Results for films that contain germanium, ionisation energy and electron affinity

The table lists 7 films that contain germanium. For each, the ionisation energy and electron affinity come from PBEsol calculations run in GPAW. Structure relaxation was done earlier, with PBE.

| crystal | crystal structure | film | ionisation energy (eV) | electron affinity (eV) |
|---|---|---|---|---|
| Si2GeSn(11-20) | R3m | 8.2 Å, H-capped | 4.5 | 3.4 |
| GeSn2C(11-20) | P3m1 | 3.9 Å | 4.1 | 4.1 |
| CaAl2Ge2(10-11) | P-3m1 | 6.5 Å | 4.3 | 4.2 |
| SiGe2C(11-20) | P3m1 | 7.2 Å | 4.7 | 4.5 |
| Ge2N2O(010) | Cmc2_1 | 5.8 Å | 6.3 | 4.8 |
| Ge3N4(0001) | P6_3/m | 4.7 Å | 6.1 | 5.7 |
| Ge4F(0001) | – | 13 Å, H-capped, F at the surface | 6.8 | 6.8 |

The ionisation energy ranges from 4.1 eV for GeSn2C(11-20) to 6.8 eV for Ge4F(0001). In most cases, the crystal with the higher ionisation energy also has the larger electron affinity. Not every pair follows the tendency. Si2GeSn(11-20) has a higher ionisation energy than GeSn2C(11-20) (4.5 eV against 4.1 eV), yet its electron affinity of 3.4 eV is smaller than the 4.1 eV of GeSn2C(11-20).